For 15 crystals that contain magnesium, the table gives the minimum direct gap, elastic constant C11 and Young's modulus. These values come from calculations with PBEsol+D3, carried out in SIESTA 5.4.2.

| crystal | structure | minimum direct gap (eV) | C11 (GPa) | Young's modulus (GPa) |
|---|---|---|---|---|
| MgBe2N2 | P-3m1 | 5.27 | 454.53 | 435 |
| MgGeN2 | R-3m | 2.66 | 449.87 | 374 |
| MgBe2P2 | P-3m1 | 2.69 | 217.06 | 157 |
| Mg3H4O5 | P-3m1 | 4.27 | 197.07 | 124 |
| MgO | zinc blende | 3.42 | 138.17 | 107 |
| MgBe2As2 | P-3m1 | 2.56 | 146.64 | 104 |
| SrMgSe2 | R-3m | 2.37 | 95.73 | 83 |
| Mg4TeS3 | P3m1 | 1.41 | 76.69 | 40 |
| Mg4TeSe3 | P-43m | 2.21 | 60.35 | 39 |
| MgBr2 | CdI2 type | 4.42 | 68.00 | 39 |
| MgCl2 | CdI2 type | 5.54 | 75.27 | 38 |
| Mg3Te2S | I-4m2 | 2.27 | 72.14 | 35 |
| MgGaInSe4 | R3m | 0.15 | 77.49 | 30 |
| Mg2HgTe2Se | I-4m2 | 1.00 | 65.80 | 29 |
| MgTe | wurtzite | 2.57 | 55.03 | 28 |

Of all the crystals listed, MgBe2N2 has the highest elastic constant C11 (454.53 GPa) and MgTe the lowest (55.03 GPa). As a rule, though not a strict one, the crystals with a higher elastic constant C11 are also those with a higher Young's modulus.

MgGaInSe4 does not fit this tendency: its elastic constant C11 is higher than that of Mg4TeSe3 (77.49 GPa against 60.35 GPa), yet its Young's modulus is lower (30 GPa against 39 GPa). Among the crystals, 3 contain beryllium. Their mean elastic constant C11 is 272.74 GPa, whereas that of the others is 119.30 GPa. The series MgBe2N2 454.53 GPa, MgBe2P2 217.06 GPa, MgBe2As2 146.64 GPa replaces one element by the next one down its group, and the elastic constant C11 drops at every step.